Results for point defects in crystals that contain oxygen: maximum gap near the Fermi level and maximum atomic spin moment

This memo covers 7 point defects in crystals that contain oxygen. For each one the table gives maximum gap near the Fermi level and maximum atomic spin moment, as calculated with HSEsol in VASP. Before these calculations, the structures were relaxed with a different method, r2SCAN.

| crystal | crystal structure | defect | max. gap near the Fermi level (eV) | max. spin moment of an atom (μB) |
|---|---|---|---|---|
| Zr3HfO8 | P-42m | 16.7% Y | 5.446 | 0.07 |
| YScSiO5 | C2 | Cl-doped, cell of 32 atoms | 5.071 | 0.45 |
| LuYTa2O8 | P2 | Hf-doped, cell of 24 atoms | 4.755 | 0.30 |
| NaReO4 | I4_1/a | Na vacancy, cell of 23 atoms | 4.368 | 0.15 |
| RbCOF3 | P2_1/c | N-doped, cell of 24 atoms | 3.384 | 0.58 |
| Sc2GaInO6 | R3 | Sc vacancy (site 2 of 2), cell of 39 atoms | 2.667 | 0.69 |
| MnAgPO4 | P-1 | Sn-doped, cell of 28 atoms | 1.573 | 4.59 |

Sorting by maximum gap near the Fermi level mostly sorts by maximum atomic spin moment in reverse: crystals with a larger maximum gap near the Fermi level generally show a smaller maximum atomic spin moment. The trend breaks for Cl-doped YScSiO5 and the Na vacancy in NaReO4. With 5.071 eV against 4.368 eV, the maximum gap near the Fermi level of Cl-doped YScSiO5 is larger, while its maximum atomic spin moment of 0.45 μB is larger than the 0.15 μB of the Na vacancy in NaReO4. Zr3HfO8 with 16.7% Y comes out on top for maximum gap near the Fermi level with 5.446 eV, while Sn-doped MnAgPO4 sits at the bottom with 1.573 eV.